Below are the maximum gap near the Fermi level and maximum atomic spin moment of 11 point defects in crystals that contain oxygen. All values were calculated with r2SCAN+rVV10 in the unnamed plane-wave code. The calculations used crystal structures that had been relaxed beforehand with r2SCAN.

```json
[
  {"crystal": "CaV2O5", "crystal structure": "Pmmn", "defect": "Cr-doped, cell of 32 atoms", "max. gap near the Fermi level (eV)": 0.53, "max. spin moment of an atom (μB)": 1.7},
  {"crystal": "MnAlO3", "crystal structure": "P-1", "defect": "Sn-doped, cell of 30 atoms", "max. gap near the Fermi level (eV)": 0.94, "max. spin moment of an atom (μB)": 3.9},
  {"crystal": "LiLa2FeO6", "crystal structure": "R-3", "defect": "F-doped, cell of 40 atoms", "max. gap near the Fermi level (eV)": 1.00, "max. spin moment of an atom (μB)": 2.4},
  {"crystal": "CaMo2PbO8", "crystal structure": "I-4", "defect": "Mo vacancy (site 2 of 2), cell of 23 atoms", "max. gap near the Fermi level (eV)": 1.30, "max. spin moment of an atom (μB)": 0.8},
  {"crystal": "MnCO3", "crystal structure": "R-3c", "defect": "F interstitial, cell of 41 atoms", "max. gap near the Fermi level (eV)": 1.33, "max. spin moment of an atom (μB)": 4.3},
  {"crystal": "Si2GeO6", "crystal structure": "C2", "defect": "Cu interstitial, cell of 37 atoms", "max. gap near the Fermi level (eV)": 1.62, "max. spin moment of an atom (μB)": 0.3},
  {"crystal": "CuPbAsO4", "crystal structure": "P-1", "defect": "Cu-on-Pb antisite, cell of 28 atoms", "max. gap near the Fermi level (eV)": 2.05, "max. spin moment of an atom (μB)": 0.5},
  {"crystal": "Ga2O3", "crystal structure": "C2/m", "defect": "Ga vacancy (6-fold site), cell of 29 atoms", "max. gap near the Fermi level (eV)": 2.14, "max. spin moment of an atom (μB)": 0.7},
  {"crystal": "LuAsO4", "crystal structure": "I4_1/amd", "defect": "Lu vacancy, cell of 47 atoms", "max. gap near the Fermi level (eV)": 4.36, "max. spin moment of an atom (μB)": 0.3},
  {"crystal": "Sc3GaO6", "crystal structure": "R-3", "defect": "Cd-doped, cell of 40 atoms", "max. gap near the Fermi level (eV)": 4.44, "max. spin moment of an atom (μB)": 0.1},
  {"crystal": "Mg2HfGeO6", "crystal structure": "R3", "defect": "Mg vacancy (site 2 of 2), cell of 39 atoms", "max. gap near the Fermi level (eV)": 4.45, "max. spin moment of an atom (μB)": 0.3}
]
```

As a tendency, the maximum gap near the Fermi level decreases as the maximum atomic spin moment increases, so crystals with a larger maximum atomic spin moment mostly show a smaller maximum gap near the Fermi level. The F interstitial in MnCO3 and Cr-doped CaV2O5 break the pattern. The maximum atomic spin moment is 4.3 μB for the F interstitial in MnCO3 and 1.7 μB for Cr-doped CaV2O5, yet the maximum gap near the Fermi level of the F interstitial in MnCO3, 1.33 eV, is larger than the 0.53 eV of Cr-doped CaV2O5. The maximum gap near the Fermi level of the Mg vacancy in Mg2HfGeO6, 4.45 eV, is the largest value in the table, and that of Cr-doped CaV2O5, 0.53 eV, is the smallest.